### A table of lattice parameter a, Poisson's ratio and density for crystals of space group Pm

For 8 crystals of space group Pm, the lattice parameter a, Poisson's ratio and density were calculated with Stillinger-Weber, using LAMMPS 22 Jul 2025. The results are gathered in the table below.

```
crystal        a (Å)  Poisson's ratio  density (g/cm³)
Zn5Hg3S8        6.81             0.35             5.66
Zn4CdHgS6       6.78             0.33             4.94
Zn6Te3Se2S      7.21             0.32             5.32
Zn2TeSe         7.26             0.31             5.47
Zn2CdHgTe2Se2   7.46             0.31             6.32
Zn6Cd2TeSeS6    6.94             0.31             4.68
ZnCd3Te4        7.37             0.30             5.83
Zn2Cd2Te2SeS    7.35             0.30             5.50
```

The Poisson's ratio and the lattice parameter a tend to move in opposite directions: where the Poisson's ratio is higher, the lattice parameter a is mostly smaller. We should not read too much into this tendency. For Zn2CdHgTe2Se2 the Poisson's ratio is 0.31 and for Zn2Cd2Te2SeS it is 0.30, so Zn2CdHgTe2Se2 has the higher Poisson's ratio. Its lattice parameter a, however, is larger, at 7.46 Å against 7.35 Å. Among the crystals, 3 contain mercury. Their mean Poisson's ratio is 0.33, against 0.31 for the other crystals.